# Crystals of two elements and their mean nearest-neighbour distance and density

The table below lists the mean nearest-neighbour distance and density of 9 crystals of two elements, all calculated at the vdW-DF-cx level with SIESTA.

| crystal | structure | mean nearest-neighbour distance (Å) | density (g/cm³) |
|---|---|---|---|
| SnO2 | P6_222 | 1.976 | 3.7 |
| Ag2O | Pn-3m | 2.058 | 7.2 |
| Sn3N4 | Fd-3m | 2.157 | 7.1 |
| Ca2N | R-3m | 2.410 | 2.3 |
| Ti3Cu | Pm-3n | 2.545 | 5.7 |
| TiCo | CsCl type | 2.552 | 6.9 |
| Li3In2 | P-3m1 | 2.789 | 4.0 |
| YBr | P-3m1 | 2.898 | 4.7 |
| CsCl | CsCl type | 3.486 | 4.3 |

The density ranges from 2.3 g/cm³ for Ca2N to 7.2 g/cm³ for Ag2O. Within this table, the mean nearest-neighbour distance and the density show no clear relation to one another.